### Density of states near the Fermi level, change in volume per atom and maximum atomic spin moment computed for point defects in crystals that contain cobalt

The table lists the density of states near the Fermi level, change in volume per atom and maximum atomic spin moment of 18 point defects in crystals that contain cobalt, as calculated with PBEsol in the unnamed plane-wave code.

| crystal | crystal structure | defect | DOS within 0.4 eV of the Fermi level (states/eV per atom) | change in volume (%) | max. spin moment of an atom (μB) |
|---|---|---|---|---|---|
| CoSi | CsCl type | Mn-doped, cell of 32 atoms | 0.7 | 0.60 | 3.3 |
| GaFeCo2 | Heusler | Si-doped, cell of 32 atoms | 0.5 | -0.51 | 2.8 |
| Fe3Co5Pd2 | P3m1 | 16.7% Al | 1.2 | 0.89 | 2.7 |
| CoRh | Amm2 | Fe-doped, −1.2% biaxial strain in the (10-10) plane, cell of 32 atoms | 1.3 | 0.07 | 2.7 |
| MnGaCo2 | Heusler | Al-doped, cell of 32 atoms | 0.7 | -0.05 | 2.7 |
| Co9Pd5 | P3m1 | 11.1% Fe | 1.1 | 0.52 | 2.6 |
| CoCuSn4 | P4/mmm | Mn-doped, cell of 24 atoms | 0.5 | -0.37 | 2.6 |
| CoNiRu2 | Pmmm | 12.5% Fe | 1.3 | -1.20 | 2.5 |
| Mn2Fe2Co | I4mm | Pt-doped, cell of 25 atoms | 1.2 | 1.18 | 2.4 |
| CoO | R-3m | Li-doped, cell of 28 atoms | 0.9 | -0.36 | 2.3 |
| CoAg | R-3m | Ni-doped, cell of 32 atoms | 1.1 | -1.49 | 1.8 |
| LiCo2 | P6_3/mmc | 12.5% Ni | 1.0 | -0.04 | 1.7 |
| TaNb3Co8 | R3m | 12.5% Fe | 1.5 | 0.35 | 1.1 |
| HfCo2Sn | Heusler | Ni-doped, cell of 32 atoms | 0.6 | -0.02 | 1.0 |
| NbAlCo2 | Heusler | Fe-doped, cell of 32 atoms | 0.5 | -0.11 | 1.0 |
| Co2B | I4/mcm | 12.5% P | 1.1 | 2.77 | 1.0 |
| TiAlCo2 | Heusler | Ni-doped, cell of 32 atoms | 0.6 | 0.19 | 0.7 |
| HfCoNiSi2 | C2/m | Au-doped, cell of 30 atoms | 0.6 | 2.38 | 0.3 |

Sorting by the density of states near the Fermi level does not bring the change in volume per atom into any recognisable order. The change in volume per atom ranges from -1.49 % for Ni-doped CoAg to 2.77 % for Co2B with 12.5% P.